The table lists the mean nearest-neighbour distance, bulk modulus and longitudinal speed of sound of 9 crystals of two elements, calculated with PET-OMat-S in UPET 0.3.1.

```
crystal        mean nearest-neighbour distance (Å)  bulk modulus (GPa)  longitudinal speed of sound (km/s)
Ta3Ge5 (Pmmm)                                2.652                 138                                 4.5
Sc2Se3 (Immm)                                2.701                  45                                 4.3
Au7Mo (Fm-3m)                                2.938                 130                                 3.0
Co7Ir (Fmmm)                                 2.476                 162                                 5.1
CoNi2 (C2/m)                                 2.458                 189                                 5.9
Fe5Ni3 (C2)                                  2.447                 158                                 5.3
NiO (R-3m)                                   2.113                 178                                 6.7
NiAg (P-3m1)                                 2.575                 125                                 4.2
HfAu3 (R-3m)                                 2.862                 141                                 3.2
```

As a tendency, the mean nearest-neighbour distance and the longitudinal speed of sound move in opposite directions. An exception appears when Ta3Ge5 is compared with NiAg. With a mean nearest-neighbour distance of 2.652 Å against 2.575 Å, Ta3Ge5 has the larger mean nearest-neighbour distance, while its longitudinal speed of sound (4.5 km/s) is higher than that of NiAg (4.2 km/s). Of all entries, Au7Mo has the largest mean nearest-neighbour distance (2.938 Å) and NiO the smallest mean nearest-neighbour distance (2.113 Å).